# Computed density, maximum zone-centre phonon frequency without LO shift and minimum optical phonon frequency for crystals of space group Cmcm

Using the unnamed code, the density, maximum zone-centre phonon frequency without LO shift and minimum optical phonon frequency were calculated at the PBEsol level for 12 crystals of space group Cmcm, and the values are summarised in the following table.

```
crystal  density (g/cm³)  max. phonon at Γ, no LO shift (cm⁻¹)  min. optical phonon at Γ (cm⁻¹)
MnSO4               3.48                               1195.56                             91.2
RbAg2I3             5.08                                158.95                             18.9
LaSi                5.61                                331.75                            110.2
Ti3N2O3             4.04                                727.37                            128.0
Th3Cd5             10.07                                146.23                             16.2
Sn                  5.23                                201.33                             17.2
ZrGe2               7.37                                255.73                            103.1
Zr3N2O3             5.14                                698.79                            112.0
SrPtS2O             6.30                                544.47                           -133.6
SrO2                3.89                                898.48                            105.2
CaPdS2O             4.45                                514.62                           -104.3
Ti2Nb               6.15                                243.50                            -32.9
```

- A higher maximum zone-centre phonon frequency without LO shift is, on the whole, accompanied by a lower density.
- The comparison of SrPtS2O with RbAg2I3 runs counter to this trend. Although SrPtS2O has the higher maximum zone-centre phonon frequency without LO shift of the two (544.47 cm⁻¹ against 158.95 cm⁻¹), its density is higher (6.30 g/cm³ against 5.08 g/cm³).
- Th3Cd5 shows the highest density (10.07 g/cm³) and MnSO4 the lowest (3.48 g/cm³).
- Averaged over the 6 crystals that contain oxygen, the density is 4.55 g/cm³. For the other crystals the mean is 6.58 g/cm³.

A negative frequency in this table should be read as an imaginary one, and any such mode indicates that the structure is unstable in the form considered.